### Films that contain tungsten: density of states near the Fermi level and work function

We calculated the density of states near the Fermi level and work function of 9 films that contain tungsten with AM05. The runs were done in SIESTA 5.4.2. The table shows the results.

```json
[
  {"crystal": "Al2WMoSi2(100)", "crystal structure": "–", "film": "8 Å, Al at the surface", "DOS within 0.2 eV of the Fermi level (states/eV per atom)": 0.78, "work function (eV)": 3.0},
  {"crystal": "WMoSi2As2(100)", "crystal structure": "–", "film": "8 Å, As at the surface", "DOS within 0.2 eV of the Fermi level (states/eV per atom)": 0.70, "work function (eV)": 4.7},
  {"crystal": "TaW2(001)", "crystal structure": "–", "film": "14 Å, W at the surface", "DOS within 0.2 eV of the Fermi level (states/eV per atom)": 0.59, "work function (eV)": 4.5},
  {"crystal": "TaNbW(001)", "crystal structure": "–", "film": "14 Å, Nb at the surface", "DOS within 0.2 eV of the Fermi level (states/eV per atom)": 0.75, "work function (eV)": 4.2},
  {"crystal": "WO2(100)", "crystal structure": "rutile", "film": "12.5 Å", "DOS within 0.2 eV of the Fermi level (states/eV per atom)": 0.28, "work function (eV)": 5.8},
  {"crystal": "WMoSi2Ge2(100)", "crystal structure": "–", "film": "8 Å, Ge at the surface", "DOS within 0.2 eV of the Fermi level (states/eV per atom)": 0.59, "work function (eV)": 4.3},
  {"crystal": "TaReW(001)", "crystal structure": "–", "film": "14 Å, Re at the surface", "DOS within 0.2 eV of the Fermi level (states/eV per atom)": 0.60, "work function (eV)": 4.3},
  {"crystal": "TaWMo(001)", "crystal structure": "–", "film": "14 Å, Mo at the surface", "DOS within 0.2 eV of the Fermi level (states/eV per atom)": 0.61, "work function (eV)": 4.2},
  {"crystal": "WMoSi4(100)", "crystal structure": "–", "film": "8 Å, Si at the surface", "DOS within 0.2 eV of the Fermi level (states/eV per atom)": 0.52, "work function (eV)": 4.4}
]
```

- The work function ranges from 3.0 eV for Al2WMoSi2(100) to 5.8 eV for WO2(100).
- Crystals with a higher density of states near the Fermi level mostly have a smaller work function.
- The tendency does not hold for WMoSi2As2(100) and WMoSi2Ge2(100). The density of states near the Fermi level of WMoSi2As2(100) is higher (0.70 states/eV per atom, against 0.59 states/eV per atom for WMoSi2Ge2(100)). Its work function is larger (4.7 eV, against 4.3 eV).